# Volume per atom and density of states near the Fermi level across a set of crystals of four elements

Using GPAW with PBE, the volume per atom and density of states near the Fermi level were calculated for 17 crystals of four elements, and the results are collected in the table below. Whether all of these crystals can be made is not something these calculations can show. Some of them exist only on paper.

\begin{tabular}{lrr}
\hline
crystal & volume per atom (Å³) & DOS within 0.2 eV of the Fermi level (states/eV per atom) \\
\hline
Ca2CdSnS4 (P4/mmm) & 23.09 & 0.086 \\
Mg2MoAs2F (P-6m2) & 19.01 & 0.332 \\
NiAu2PtSi4 (Pm) & 16.66 & 0.292 \\
Ti2Al2Cu3Ag (Pm) & 14.87 & 0.774 \\
LiY3Ag2Pd2 (R-3m) & 23.42 & 0.667 \\
TaGeSnC (P3m1) & 18.65 & 0.529 \\
Al2CuGeC (P3m1) & 15.04 & 0.251 \\
VNiSi2Ge2 (F222) & 13.93 & 0.824 \\
Cu2AgAuSn4 (P3m1) & 21.51 & 0.373 \\
Si3GeSnC3 (P3m1) & 14.31 & 0.145 \\
Ti3Al2WC2 (P3m1) & 13.71 & 0.368 \\
NiCuAgSn (Pmm2) & 15.58 & 0.432 \\
HgSn2Te2Se (P3m1) & 29.73 & 0.348 \\
LuNi2B2C (I4/mmm) & 10.60 & 0.503 \\
YMn2Ge2C (P4/mmm) & 13.98 & 0.621 \\
Zn3InAs2P (P-6m2) & 21.50 & 0.446 \\
Zr3Ti3In2C2 (P-4m2) & 17.25 & 0.659 \\
\hline
\end{tabular}

VNiSi2Ge2 has the highest density of states near the Fermi level in the table (0.824 states/eV per atom), while the lowest density of states near the Fermi level belongs to Ca2CdSnS4 (0.086 states/eV per atom). Comparing the density of states near the Fermi level with the volume per atom does not show a clear pattern in this table. The volume per atom of Cu2AgAuSn4 is 21.51 Å³ and that of Ti3Al2WC2 is 13.71 Å³, a clear difference, even though their density of states near the Fermi level is nearly the same (0.373 states/eV per atom and 0.368 states/eV per atom). The 6 crystals that contain tin have a mean density of states near the Fermi level of 0.319 states/eV per atom, while the others have a mean density of states near the Fermi level of 0.522 states/eV per atom.